# Exercise on films with (001) faces that contain oxygen: minimum direct gap and mean nearest-neighbour distance

We start from 19 films with (001) faces that contain oxygen. For each of them the table gives the minimum direct gap and mean nearest-neighbour distance, calculated at the r2SCAN level with the unnamed plane-wave code.

| crystal | crystal structure | film | minimum direct gap (eV) | mean nearest-neighbour distance (Å) |
|---|---|---|---|---|
| BaO(001) | rock salt | 5.5 Å | 2.46 | 2.476 |
| La5Bi5S2O18(001) | – | 10 Å, S at the surface | 0.72 | 2.162 |
| SrHfO3(001) | Pnma | 5.7 Å | 3.72 | 2.073 |
| SnO2(001) | Pbcn | 5.2 Å | 1.46 | 1.996 |
| ZrO2(001) | Pnma | 9.7 Å | 4.55 | 1.996 |
| ZnSnO3(001) | C2/m | 17.6 Å | 2.00 | 1.949 |
| HfTiO4(001) | P2/c | 10.3 Å | 2.65 | 1.938 |
| TaInO4(001) | P2/c | 7.8 Å | 3.23 | 1.931 |
| ZrTiO4(001) | P2/c | 7.6 Å | 2.86 | 1.924 |
| WPbO4(001) | I4_1/a | 9.0 Å | 3.70 | 1.913 |
| SrMoO4(001) | I4_1/a | 9.1 Å | 4.14 | 1.900 |
| LuGaO3(001) | C2/m | 11.9 Å | 2.24 | 1.896 |
| GaBiO3(001) | Pcca | 9.9 Å | 2.19 | 1.890 |
| RuWO4(001) | P-42_1m | 11.3 Å | 0.40 | 1.874 |
| ZnGeO3(001) | Pnma | 5.0 Å | 2.26 | 1.852 |
| ScAl2InO6(001) | P2_1/c | 5.1 Å | 2.89 | 1.851 |
| ZnMoO4(001) | P2/c | 7.3 Å | 2.81 | 1.816 |
| GeO2(001) | P4_12_12 | 14.4 Å | 2.80 | 1.725 |
| MgSiO3(001) | C2/m | 22.2 Å | 3.49 | 1.691 |

No crystal in the table exceeds BaO(001) in mean nearest-neighbour distance (2.476 Å), and none falls below MgSiO3(001) (1.691 Å). Knowing the minimum direct gap of a crystal here tells us little about its mean nearest-neighbour distance.